What follows is a table of 10 crystals that contain magnesium together with their band gap and elastic constant C11. The values are not measured but calculated, using WC as implemented in GPAW 26.7.0.

```
crystal                    band gap (eV)  C11 (GPa)
Mg2Sn (antifluorite)               0.000      77.15
LiMg (CsCl type)                   0.000      35.10
Mg2Pb (antifluorite)               0.000      67.49
Mg2C (antifluorite)                0.707     284.28
MgTiO3 (cubic perovskite)          1.736     365.20
Mg3ZnO4 (Pm-3m)                    2.216     284.24
MgTe (zinc blende)                 2.347      45.46
MgTe (wurtzite)                    2.395      52.13
MgSe (zinc blende)                 2.505      58.62
MgS (zinc blende)                  3.298      70.48
```

No clear connection between the band gap and the elastic constant C11 can be made out in this table. Of the crystals listed, MgTiO3 has the highest elastic constant C11, 365.20 GPa, and LiMg the lowest, at 35.10 GPa. Where a single element is replaced by the next one down its group, the elastic constant C11 falls each time, as the series MgS 70.48 GPa, MgSe 58.62 GPa, MgTe (zinc blende) 45.46 GPa shows.